## Sheets that contain chlorine: mean nearest-neighbour distance, energy above the bulk and layer spacing

MACE calculations with MACE-MPA-0+D3(BJ) gave the mean nearest-neighbour distance, energy above the bulk and layer spacing of the 13 sheets that contain chlorine tabulated below.

\begin{tabular}{lrrrr}
\hline
crystal & form & mean nearest-neighbour distance (Å) & energy above the bulk (J/m²) & layer spacing (Å) \\
\hline
Bi4AsTe4Cl & 2 layers & 3.0305 & 0.430 & 9.8193 \\
MnPbI2Cl2 & 2 layers & 2.7517 & 0.231 & 6.5676 \\
CdCl2 & 4 layers & 2.6607 & 0.210 & 5.7845 \\
BiClO & 2 layers & 2.5719 & 0.374 & 7.2623 \\
MgCdCl4 & 2 layers & 2.5445 & 0.218 & 5.7549 \\
NiICl & 2 layers & 2.5308 & 0.307 & 6.2983 \\
ZnCdCl4 & 2 layers & 2.5186 & 0.228 & 5.7819 \\
Re3S4Cl & 2 layers & 2.3773 & 0.546 & 7.8746 \\
TiRhCl6 & 2 layers & 2.3732 & 0.311 & 5.9852 \\
Hf2BrN2Cl & 2 layers & 2.3448 & 0.300 & 9.4072 \\
ZrHfN2Cl2 & 2 layers & 2.3352 & 0.334 & 9.2628 \\
CuCl2 & 3 layers & 2.2820 & 0.195 & 5.7607 \\
ZrTiN2Cl2 & 3 layers & 2.2134 & 0.305 & 8.0809 \\
\hline
\end{tabular}

Bi4AsTe4Cl has the largest mean nearest-neighbour distance in the table (3.0305 Å), ZrTiN2Cl2 the smallest mean nearest-neighbour distance (2.2134 Å). Knowing the mean nearest-neighbour distance says little here about the energy above the bulk. Similar mean nearest-neighbour distance does not imply similar energy above the bulk: Re3S4Cl and Hf2BrN2Cl have 2.3773 Å and 2.3448 Å but 0.546 J/m² and 0.300 J/m².